The work function and density of states near the Fermi level of 10 films with (001) faces were computed at the PBE level with VASP 6.6.1. The table below gives the results. All structures were taken from prior relaxations with PBEsol.

| crystal | crystal structure | film | work function (eV) | DOS within 0.2 eV of the Fermi level (states/eV per atom) |
|---|---|---|---|---|
| HfSi(001) | Pnma | 10.4 Å | 4.03 | 0.6 |
| Fe(001) | bcc | 4.3 Å | 3.83 | 1.2 |
| BaSi(001) | – | 10 Å, Ba at the surface | 2.52 | 0.7 |
| ZrHfSi2(001) | – | 12 Å, Zr at the surface | 3.17 | 0.6 |
| Li9Al4(001) | C2/m | 15.5 Å | 2.89 | 0.3 |
| YNi(001) | – | 11 Å, Ni at the surface | 3.11 | 0.6 |
| MgMnS2(001) | – | 10 Å, Mn at the surface | 4.09 | 0.1 |
| ZrHfN2(001) | I4_1/amd | 4.5 Å | 2.75 | 0.5 |
| NiSi(001) | P2_13 | 6.7 Å | 4.60 | 0.4 |
| Rh(001) | fcc | 9.5 Å | 5.11 | 1.5 |

No clear relation between the density of states near the Fermi level and the work function appeared in this table. The density of states near the Fermi level was highest for Rh(001), with 1.5 states/eV per atom, and lowest for MgMnS2(001), with 0.1 states/eV per atom.